The table below lists volume per atom, minimum direct gap, minimum optical phonon frequency and maximum zone-centre phonon frequency without LO shift for 16 crystals of space group I-42m, calculated with r2SCAN in the unnamed code.

| crystal | volume per atom (Å³) | minimum direct gap (eV) | min. optical phonon at Γ (cm⁻¹) | max. phonon at Γ, no LO shift (cm⁻¹) |
|---|---|---|---|---|
| TiCu2HgTe4 | 28.9 | 0.291 | 34.56 | 282 |
| AlGaIn2S4 | 23.4 | 0.356 | -65.14 | 458 |
| MgAg2SnTe4 | 33.7 | 0.399 | 31.81 | 248 |
| InCd2AgSe4 | 28.5 | 0.667 | 33.58 | 204 |
| MgAg2SnS4 | 23.9 | 0.971 | 47.14 | 341 |
| GaCd2CuS4 | 21.8 | 0.984 | 63.86 | 329 |
| Zn2GaAgTe4 | 29.6 | 1.207 | 43.22 | 205 |
| Zn2AlAgTe4 | 29.6 | 1.583 | 43.67 | 311 |
| Ca2GaAgTe4 | 37.3 | 1.744 | 29.35 | 208 |
| SrTiAl2O6 | 9.9 | 1.976 | -319.61 | 808 |
| Be2InCuS4 | 17.6 | 2.060 | 109.57 | 547 |
| ZnAl2Se4 | 24.0 | 2.688 | 92.00 | 408 |
| Al4CN2O | 10.8 | 3.036 | 316.04 | 839 |
| HfZnGa2N4 | 12.4 | 3.058 | 162.04 | 741 |
| KMg2GaS4 | 23.2 | 3.373 | 99.63 | 360 |
| LuScAl2O6 | 9.6 | 3.498 | -252.70 | 846 |

As a tendency, the crystals whose maximum zone-centre phonon frequency without LO shift is higher show a smaller volume per atom. One departure from this concerns MgAg2SnTe4 and InCd2AgSe4. Although the maximum zone-centre phonon frequency without LO shift of MgAg2SnTe4 is higher, at 248 cm⁻¹ against 204 cm⁻¹, its volume per atom is larger, at 33.7 Å³ against 28.5 Å³. The volume per atom ranges from 9.6 Å³ for LuScAl2O6 to 37.3 Å³ for Ca2GaAgTe4. In the table below, a negative phonon frequency denotes an imaginary frequency. Such a value indicates that the structure is not stable in this form.